Table of volume per atom and density for crystals of two elements

This entry collects volume per atom and density for 6 crystals of two elements. The values come from PBEsol+D3(BJ) calculations carried out in VASP. The mean atomic mass given for each crystal follows from its formula alone.

```json
[
  {"crystal": "Ta2Se", "structure": "P4/nmm", "volume per atom (Å³)": 17.26, "mean atomic mass (u)": 147.0, "density (g/cm³)": 14.14},
  {"crystal": "Cd3Ir", "structure": "Cu3Au type", "volume per atom (Å³)": 16.91, "mean atomic mass (u)": 132.4, "density (g/cm³)": 13.00},
  {"crystal": "MnO", "structure": "rock salt", "volume per atom (Å³)": 11.03, "mean atomic mass (u)": 35.5, "density (g/cm³)": 5.34},
  {"crystal": "CuO", "structure": "P4/nmm", "volume per atom (Å³)": 10.95, "mean atomic mass (u)": 39.8, "density (g/cm³)": 6.03},
  {"crystal": "CuO", "structure": "Cccm", "volume per atom (Å³)": 10.45, "mean atomic mass (u)": 39.8, "density (g/cm³)": 6.32},
  {"crystal": "Si3N4", "structure": "P-43m", "volume per atom (Å³)": 9.73, "mean atomic mass (u)": 20.0, "density (g/cm³)": 3.42}
]
```

Crystals with a higher mean atomic mass generally have a larger volume per atom as well, though not without exception. CuO (Cccm) does not follow this pattern: its mean atomic mass is higher than that of MnO (39.8 u against 35.5 u), yet its volume per atom is smaller (10.45 Å³ against 11.03 Å³).